### Crystals of space group Imm2: calculated Young's modulus and density

Below are 10 crystals of space group Imm2. For each one, UPET 0.3.1 calculations at the PET-OMat-S level give the Young's modulus and density shown.

```
crystal     Young's modulus (GPa)  density (g/cm³)
Ga2InN3                       214              6.3
NiPtMo                        272             13.9
HfCrN2                        328             10.2
AlIn2SbP2                      73              4.4
CoCuAg                        103              9.4
YZr2Al3Ni3                    126              5.9
Ta4Nb4P7C                     278              8.8
Al2InSb2As                     68              4.5
Ge7Sn3                         80              5.2
NiIrRuSi6                     109              6.5
```

The Young's modulus is highest for HfCrN2, at 328 GPa, and lowest for Al2InSb2As, at 68 GPa. In general, a higher density goes with a higher Young's modulus in this table. CoCuAg and Ga2InN3 go against the tendency. The density of CoCuAg is higher (9.4 g/cm³, compared with 6.3 g/cm³), and still its Young's modulus is lower: 103 GPa compared with 214 GPa. The 3 crystals that contain aluminium have a mean Young's modulus of 89 GPa. The others average 198 GPa.